Computed volume per atom, lattice parameter b and formation energy of crystals of space group P2/m that contain nitrogen

Calculations with PBEsol in CP2K give the volume per atom, lattice parameter b and formation energy of 13 crystals of space group P2/m that contain nitrogen. The table collects the results. Unlike the other columns, the mean atomic mass requires no calculation. The formula determines it.

```
crystal    volume per atom (Å³)   b (Å)  mean atomic mass (u)  formation energy (eV/atom)
ZrHf2WN4                 11.060  3.1628                    86                       −1.57
ZrHf2MoN4                11.139  3.1722                    75                       −1.65
ZrHf2TiN4                11.063  3.1549                    69                       −1.99
WMo3N4                    9.841  2.8338                    66                       −0.63
HfTiNb2N4                10.523  3.0931                    59                       −1.65
YSc2InN4                 12.401  3.2829                    44                       −1.45
HfTi7N8                   9.627  3.0085                    39                       −2.01
LaSc2AlN4                12.648  3.2204                    39                       −1.43
Sc2AlInN4                10.971  3.1670                    36                       −1.28
Ti7MoN8                   9.423  2.9858                    34                       −1.81
ZrTi7N8                   9.700  3.0136                    34                       −1.98
YSc2AlN4                 11.480  3.1888                    33                       −1.74
Sc2AlGaN4                10.099  3.0779                    30                       −1.43
```

A trend is visible. Crystals with a larger volume per atom mostly show a larger lattice parameter b. ZrHf2TiN4 is an exception. Its volume per atom is larger than that of Sc2AlInN4 (11.063 Å³ against 10.971 Å³). Yet its lattice parameter b, 3.1549 Å, is smaller than that of Sc2AlInN4, 3.1670 Å.

On average, the lattice parameter b is 2.9973 Å for the 3 crystals that contain molybdenum, and 3.1370 Å for the rest. Of all entries, YSc2InN4 has the largest lattice parameter b (3.2829 Å). At the other end stands WMo3N4, with 2.8338 Å.